**Net spin moment per atom, degree of spin polarisation near the Fermi level and density of states near the Fermi level of crystals that contain molybdenum**

This table brings together 7 crystals that contain molybdenum and reports their net spin moment per atom, degree of spin polarisation near the Fermi level and density of states near the Fermi level, which we compute with LDA (VWN) in FLEUR. The structures we use had previously been relaxed with a different method, PBEsol. The mean atomic mass does not come from the calculations but follows directly from the formula.

```
crystal       structure  net moment per atom (μB)  degree of spin polarisation (%)  mean atomic mass (u)  DOS within 0.2 eV of the Fermi level (states/eV per atom)
Fe2MoB4            Immm                     0.185                            57.74                  35.8                                                      0.569
TiCr2MoN4          P2/m                     0.479                            14.01                  38.0                                                      0.573
MnMoSeS            P3m1                     0.420                            12.06                  65.5                                                      0.760
Co2Mo       cubic Laves                     0.211                             8.93                  71.3                                                      1.781
Co2RhMo            P3m1                     0.601                            18.92                  79.2                                                      1.132
Sr2FeMoSe6        Fm-3m                     0.408                             2.04                  80.1                                                      0.938
Ni2MoSn         Heusler                     0.157                            20.07                  83.0                                                      1.304
```

At the top of the range in density of states near the Fermi level stands Co2Mo with 1.781 states/eV per atom. At the bottom stands Fe2MoB4 with 0.569 states/eV per atom. Crystals with a higher density of states near the Fermi level tend to have a higher mean atomic mass as well. One exception involves Co2Mo and Sr2FeMoSe6. Although Co2Mo has the higher density of states near the Fermi level, with 1.781 states/eV per atom against 0.938 states/eV per atom, its mean atomic mass of 71.3 u is lower than that of Sr2FeMoSe6, 80.1 u.